## Calculated band gap and mean nearest-neighbour distance of crystals that contain gallium

LDA calculations in SIESTA give the band gap and mean nearest-neighbour distance shown below for 15 crystals that contain gallium.

```
crystal      structure  band gap (eV)  mean nearest-neighbour distance (Å)
GaCuO2            R-3m          1.129                               1.8649
Al2Ga2InN5          Cm          1.979                               1.9092
YAl2GaN4            Cm          2.315                               1.9277
Ga2InN3           P3m1          0.640                               1.9588
GaCCl            P-3m1          0.000                               1.9969
Ga2PN              R3m          0.000                               2.0565
YSc2GaN4            P1          0.528                               2.1347
Al2Ga2InP5          Cm          1.397                               2.3689
GaInAsP         Pmc2_1          0.561                               2.4172
NaGaS2           P-6m2          0.000                               2.4504
Ga8Sb3As3P2       P3m1          0.000                               2.4582
LiGa2Co        Heusler          0.000                               2.4827
GaCu2Ir        Heusler          0.000                               2.5304
ScGaSb2           P3m1          0.512                               2.6846
GaIn2Te4          P3m1          0.000                               2.7782
```

A larger band gap mostly goes with a smaller mean nearest-neighbour distance. Compared with GaCCl, GaInAsP has a larger band gap (0.561 eV, 0.000 eV) and still a larger mean nearest-neighbour distance (2.4172 Å, 1.9969 Å). The 3 crystals that contain aluminium have a mean band gap of 1.897 eV, the others one of 0.281 eV.